## Point defects in crystals that contain selenium: calculated change in volume per atom and distance to the site's neighbours

Calculations with PBEsol, run in VASP, gave the change in volume per atom and distance to the site's neighbours of 10 point defects in crystals that contain selenium, which are listed in the table.

| crystal | crystal structure | defect | change in volume (%) | mean distance to neighbours (Å) |
|---|---|---|---|---|
| CuSe2 | Pnnm | In-doped, cell of 24 atoms | 3.796 | 2.749 |
| Cd6SeS5 | Cm | 20% As | 1.642 | 2.617 |
| GaAgSe2 | I-42d | Ge-doped, cell of 32 atoms | 0.980 | 2.523 |
| PdSe2 | Pa-3 | Pt-doped, cell of 24 atoms | -0.144 | 2.548 |
| Cd5Te4Se | R3m | 25% Sb | -0.687 | 2.813 |
| Cr2CdSe4 | spinel | P-doped, cell of 28 atoms | -1.174 | 2.403 |
| MgCd5TeSe5 | Cm | Zn-doped, cell of 36 atoms | -1.254 | 2.478 |
| CdSe | wurtzite | 25% Nb | -2.371 | 2.547 |
| Cr2Se3 | R-3 | 12.5% Co | -4.044 | 2.426 |
| PdSeS | P2_12_12_1 | 25% N | -8.183 | 2.019 |

Of the crystals in the table, In-doped CuSe2 had the largest change in volume per atom, at 3.796 %, and PdSeS with 25% N the smallest change in volume per atom, at -8.183 %. The distance to the site's neighbours and the change in volume per atom mostly rose together: crystals with a larger distance to the site's neighbours generally showed a larger change in volume per atom. The tendency did not hold for Cd5Te4Se with 25% Sb and Cd6SeS5 with 20% As. Although the distance to the site's neighbours of Cd5Te4Se with 25% Sb was larger (2.813 Å, compared with 2.617 Å), its change in volume per atom came out smaller (-0.687 %, compared with 1.642 %).